**On the maximum shift of a host atom and outward shift of the neighbours of point defects in crystals that contain arsenic**

We calculated the maximum shift of a host atom and outward shift of the neighbours of 10 point defects in crystals that contain arsenic with LDA, using VASP, and the results are given below.

| crystal | crystal structure | defect | max. shift of a host atom (Å) | mean outward shift of neighbours (Å) |
|---|---|---|---|---|
| EuCuAs | P6_3/mmc | Cu-on-As antisite, cell of 24 atoms | 0.030 | 0.01 |
| In2SbAs3 | P-6m2 | In-on-Sb antisite, cell of 24 atoms | 0.030 | -0.03 |
| AlB3As2P2 | R3m | Al-on-As antisite (3-fold site), cell of 32 atoms | 0.072 | 0.07 |
| Al3In2As3P2 | R3m | Al-on-As antisite (next to 3 Al and 1 In), cell of 30 atoms | 0.090 | 0.06 |
| ZrAs2 | Pnma | As vacancy (8-fold site), cell of 23 atoms | 0.198 | -0.07 |
| In3AsP2 | P3m1 | In-on-P antisite (site 2 of 4), cell of 36 atoms | 0.214 | 0.17 |
| In3As2N | P3m1 | N-on-As antisite (site 2 of 2), cell of 24 atoms | 0.337 | -0.33 |
| Ga3InAs2N2 | Amm2 | N vacancy (next to 4 Ga), cell of 31 atoms | 0.555 | -0.20 |
| Ga5SbAs4 | R3m | As vacancy (site 4 of 4), cell of 29 atoms | 0.621 | -0.36 |
| Al2In2As3P | R3m | Al vacancy (next to 1 As and 3 P), cell of 31 atoms | 2.084 | -0.54 |

On the whole, the outward shift of the neighbours fell as the maximum shift of a host atom rose, though not in every case. This did not hold for the In-on-P antisite in In3AsP2 and the In-on-Sb antisite in In2SbAs3. The In-on-P antisite in In3AsP2 had a larger maximum shift of a host atom (0.214 Å, against 0.030 Å for the In-on-Sb antisite in In2SbAs3), and yet its outward shift of the neighbours was larger: 0.17 Å against -0.03 Å.